Calculated maximum zone-centre phonon frequency without LO shift and lattice parameter a for crystals of the Cu3Au type

The table below lists the maximum zone-centre phonon frequency without LO shift and lattice parameter a of 10 crystals of the Cu3Au type. All values were calculated with PET-OMAD-S in UPET 0.3.1.

```
crystal  max. phonon at Γ, no LO shift (cm⁻¹)  a (Å)
NbZn3                                  246.84  3.878
V3Cu                                   297.83  3.688
Cu3Pt                                  234.17  3.666
La3Sn                                  108.12  4.942
TaW3                                   207.76  4.042
LuPt3                                  146.40  4.034
NbCo3                                  254.84  3.589
TaAg3                                  166.97  4.079
NbW3                                   238.10  4.041
HgSb3                                   96.76  4.680
```

Comparing any two crystals in the table, the one with the larger lattice parameter a will usually have the lower maximum zone-centre phonon frequency without LO shift. This is a general pattern rather than a rule without exceptions. NbZn3 does not follow this pattern. Its lattice parameter a of 3.878 Å is larger than the 3.666 Å of Cu3Pt, yet its maximum zone-centre phonon frequency without LO shift, 246.84 cm⁻¹, is higher than that of Cu3Pt (234.17 cm⁻¹). For LuPt3 the lattice parameter a is 4.034 Å, and for NbW3 it is 4.041 Å, which is very close. The maximum zone-centre phonon frequency without LO shift of the two is not close at all: 146.40 cm⁻¹ compared with 238.10 cm⁻¹.